Crystals of space group P4/mmm: density and volume per atom

We calculated the density and volume per atom of 10 crystals of space group P4/mmm with PET-OMat-S, using UPET 0.3.1. The values are collected below.

```
crystal    density (g/cm³)  volume per atom (Å³)
Ti3CrN4              5.546                 9.417
ScAlN2               4.064                10.209
Mn6SiSnC2            7.465                11.132
Ba2TaAlO6            7.258                13.238
Co3Pt2W5            17.443                14.148
AuPd                15.219                16.551
Ti6AgAu              7.235                16.984
Y2Ga8Cu              6.363                18.958
GaInAs2              6.366                21.806
CaMgSn2              4.841                25.881
```

The volume per atom and the density show no clear relation in this table. To get density, divide the mean atomic mass in u by the volume per atom in Å³ and multiply by 1.6605. The result is in g/cm³. At the two ends of the density range are Co3Pt2W5, with 17.443 g/cm³, and ScAlN2, with 4.064 g/cm³.